Films that contain cobalt, calculated maximum atomic spin moment and density of states near the Fermi level

The table lists maximum atomic spin moment and density of states near the Fermi level for 7 films that contain cobalt. All values were calculated at the optB88-vdW level with SIESTA 5.4.2. Structure relaxation was done separately, with PBEsol.

| crystal | crystal structure | film | max. spin moment of an atom (μB) | DOS within 0.2 eV of the Fermi level (states/eV per atom) |
|---|---|---|---|---|
| CoRuSi2(100) | P2_1 | 9.1 Å | 0.003 | 0.5 |
| CdCoIrSi(110) | P4mm | 8.0 Å | 0.668 | 0.7 |
| AlCo3Ru2(001) | – | 12 Å, Al at the surface | 1.006 | 1.4 |
| MnCo3Ru2(001) | – | 12 Å, Mn at the surface | 3.252 | 1.4 |
| CoPd(100) | Pmmn | 4.0 Å | 2.052 | 1.3 |
| CoPdGe(100) | P4/nmm | 7.1 Å | 0.979 | 1.1 |
| Co4NiPt2(100) | C2/m | 4.2 Å | 1.907 | 1.3 |

The maximum atomic spin moment ranges from 0.003 μB for CoRuSi2(100) to 3.252 μB for MnCo3Ru2(001). The maximum atomic spin moment tends to follow the density of states near the Fermi level. Higher values of one mostly come with higher values of the other. The tendency does not hold for AlCo3Ru2(001) compared with CoPd(100). AlCo3Ru2(001) has the higher density of states near the Fermi level, 1.4 states/eV per atom against 1.3 states/eV per atom. Its maximum atomic spin moment of 1.006 μB is still smaller than the 2.052 μB of CoPd(100).